Calculated maximum atomic spin moment and maximum gap near the Fermi level: fluorine vacancies

The table below collects the maximum atomic spin moment and maximum gap near the Fermi level for 13 fluorine vacancies, computed with HSE06@PBE in GPAW. These calculations start from structures relaxed earlier with another method, namely PBEsol.

| crystal | crystal structure | defect | max. spin moment of an atom (μB) | max. gap near the Fermi level (eV) |
|---|---|---|---|---|
| BaPbF6 | R-3m | F vacancy, +1.6% biaxial strain in the (0001) plane, cell of 23 atoms | 0.24 | 2.77 |
| PH4F | P6_3mc | F vacancy, cell of 35 atoms | 0.16 | 2.82 |
| RbSbF6 | R-3 | F vacancy, cell of 23 atoms | 0.25 | 3.46 |
| LaOF | P4/nmm | F vacancy, cell of 23 atoms | 0.05 | 3.93 |
| Cs2ClF | R-3m | F vacancy, −1.2% biaxial strain in the (0001) plane, cell of 27 atoms | 0.01 | 5.04 |
| KBe2BO3F2 | R32 | F vacancy, cell of 35 atoms | 0.07 | 5.72 |
| CsBe2BO3F2 | R32 | F vacancy, cell of 35 atoms | 0.06 | 5.78 |
| NaBF4 | Cmcm | F vacancy (site 2 of 2), cell of 35 atoms | 0.14 | 6.05 |
| AlF3 | ReO3 type | F vacancy, cell of 31 atoms | 0.10 | 6.21 |
| KMgF3 | cubic perovskite | F vacancy, cell of 39 atoms | 0.04 | 6.59 |
| SrF2 | fluorite | F vacancy, cell of 23 atoms | 0.03 | 6.86 |
| CaF2 | Pnma | F vacancy (3-fold site), cell of 23 atoms | 0.03 | 6.93 |
| LiF | I4/mmm | F vacancy, −1.6% biaxial strain in the (001) plane, cell of 31 atoms | 0.03 | 7.11 |

Broadly, crystals with a larger maximum atomic spin moment have a smaller maximum gap near the Fermi level, though not every pair follows this. Take the F vacancy in NaBF4 and the F vacancy in LaOF, though. The maximum atomic spin moment of the F vacancy in NaBF4 is larger, 0.14 μB to 0.05 μB, but its maximum gap near the Fermi level, at 6.05 eV, is larger than the 3.93 eV of the F vacancy in LaOF. A further pair goes against the trend. Comparing the F vacancy in AlF3 with the F vacancy in Cs2ClF, the maximum atomic spin moment is 0.10 μB against 0.01 μB, so the F vacancy in AlF3 has the larger maximum atomic spin moment, while its maximum gap near the Fermi level comes out larger: 6.21 eV against 5.04 eV. Of all the crystals here, the F vacancy in RbSbF6 gives the largest maximum atomic spin moment, 0.25 μB, and the F vacancy in Cs2ClF the smallest maximum atomic spin moment, 0.01 μB.